In SIESTA 5.4.2, we ran optB88-vdW calculations on 7 crystals of space group Amm2. The table holds the resulting formation energy, mean nearest-neighbour distance and density. The mean atomic mass follows from the formula of each crystal, so it is not a calculated result.

| crystal | formation energy (eV/atom) | mean nearest-neighbour distance (Å) | density (g/cm³) | mean atomic mass (u) |
|---|---|---|---|---|
| In4As3P | -0.2338 | 2.6474 | 5.09 | 89 |
| Ni2Pd4Ge3 | -0.3698 | 2.4709 | 9.65 | 85 |
| SnPbO3 | -1.6252 | 2.1406 | 8.56 | 75 |
| Ga4As3P | -0.3632 | 2.4568 | 4.74 | 67 |
| K4Bi2O5 | -1.5034 | 2.3264 | 4.47 | 59 |
| Al4As3P | -0.6488 | 2.4515 | 3.25 | 45 |
| KNbO3 | -2.8863 | 2.0976 | 4.53 | 36 |

Of all crystals in the table, Ni2Pd4Ge3 has the highest density (9.65 g/cm³), and Al4As3P has the lowest density (3.25 g/cm³). If you compare the mean atomic mass and the density column, you will see that a higher mean atomic mass mostly goes with a higher density. One exception is In4As3P, whose mean atomic mass of 89 u is higher than the 85 u of Ni2Pd4Ge3, whilst its density, 5.09 g/cm³, is lower than 9.65 g/cm³. Why is In4As3P less dense than Ni2Pd4Ge3 when its atoms are heavier? They take up more room: 29.2 Å³ per atom for In4As3P and 14.6 Å³ for Ni2Pd4Ge3. With density equal to mean atomic mass over volume per atom, this accounts for the difference. The series Al4As3P 3.25 g/cm³, Ga4As3P 4.74 g/cm³, In4As3P 5.09 g/cm³ replaces one element by the next one down its group, and each replacement raises the density.